The maximum zone-centre phonon frequency without LO shift and Poisson's ratio in this table belong to 7 crystals of space group P4/mmm that contain oxygen and result from calculations with MACE-MPA-0+D3(BJ) in MACE 0.3.16.

```
crystal,"max. phonon at Γ, no LO shift (cm⁻¹)",Poisson's ratio
NaLaZr2O6,789.5,0.3225
NaLaHf2O6,807.9,0.3051
Ca2ZrPbO6,797.5,0.3042
NaLaTi2O6,805.4,0.2853
BaCaSn2O6,774.0,0.2627
Ba2YNbO6,766.3,0.2611
Ba2YBiO6,655.3,0.2560
```

The Poisson's ratio is highest for NaLaZr2O6, at 0.3225, and lowest for Ba2YBiO6, at 0.2560. You can see a tendency for the maximum zone-centre phonon frequency without LO shift to be higher where the Poisson's ratio is higher. Compare NaLaZr2O6 and NaLaTi2O6: the Poisson's ratio is 0.3225 for NaLaZr2O6 and 0.2853 for NaLaTi2O6, while the maximum zone-centre phonon frequency without LO shift is 789.5 cm⁻¹ and 805.4 cm⁻¹. So NaLaZr2O6 has the higher Poisson's ratio but a lower maximum zone-centre phonon frequency without LO shift. Averaged over the 3 crystals that contain barium, the Poisson's ratio comes to 0.2599. The other crystals give a mean of 0.3043. The series NaLaTi2O6 0.2853, NaLaZr2O6 0.3225, NaLaHf2O6 0.3051 replaces one element by the next one down its group. The Poisson's ratio does not move in one direction throughout.